# Mean nearest-neighbour distance and band gap of sheets that contain bromine

The table below lists the mean nearest-neighbour distance and band gap of 15 sheets that contain bromine, as calculated with LDA in GPAW.

```
crystal                       form  mean nearest-neighbour distance (Å)  band gap (eV)
CrSBr                 single layer                                 2.38            0.3
ZrBr2                 single layer                                 2.70            0.6
CuBr                  single layer                                 2.43            1.6
LuSBr                 single layer                                 2.64            2.6
CdBr2      turned 180°, Br over Br                                 2.73            3.0
HfBr2                 single layer                                 2.70            0.8
TiBr2                 single layer                                 2.55            0.3
Mg4I3Br5              single layer                                 2.70            3.8
SbSBr                 single layer                                 2.73            0.5
CoWS2Br2              single layer                                 2.37            0.0
BiSBr                 single layer                                 2.80            1.5
CoSBr                 single layer                                 2.24            0.0
CrCoS2Br2             single layer                                 2.30            0.0
MoPBr                 single layer                                 2.48            0.3
CoRhS2Br2             single layer                                 2.30            0.0
```

A mean band gap of 0.0 eV is found for the 4 crystals that contain cobalt, compared with 1.4 eV for the rest. As the band gap increases, the mean nearest-neighbour distance mostly increases too.

An exception is LuSBr. Its band gap of 2.6 eV exceeds the 0.5 eV of SbSBr, but its mean nearest-neighbour distance, 2.64 Å, is smaller than that of SbSBr, 2.73 Å. Comparing Mg4I3Br5 with BiSBr yields one more exception: the band gap is larger for Mg4I3Br5 (3.8 eV) than for BiSBr (1.5 eV), but the mean nearest-neighbour distance of Mg4I3Br5 (2.70 Å) is smaller than that of BiSBr (2.80 Å).